We compute the band gaps of 7 crystals that contain fluorine with HSE06, using VASP, and collect the results in the table below. We derive the mean atomic mass from each formula, independently of the calculations.

| crystal | band gap (eV) | mean atomic mass (u) |
|---|---|---|
| KMgF3 (cubic perovskite) | 10.41 | 24.08 |
| NaF (rock salt) | 8.45 | 20.99 |
| Li2ClF (P4/mmm) | 8.06 | 17.08 |
| KF (rock salt) | 8.05 | 29.05 |
| Li2BrF (P4/mmm) | 6.80 | 28.20 |
| GaF (CsCl type) | 0.76 | 44.36 |
| TaF3 (ReO3 type) | 0.00 | 59.49 |

A larger band gap mostly goes with a lower mean atomic mass in this set. One exception is KMgF3: its band gap is larger than that of Li2ClF (10.41 eV against 8.06 eV), yet its mean atomic mass is higher (24.08 u against 17.08 u). KMgF3 has the largest band gap in the table (10.41 eV), and TaF3 has the smallest band gap (0.00 eV).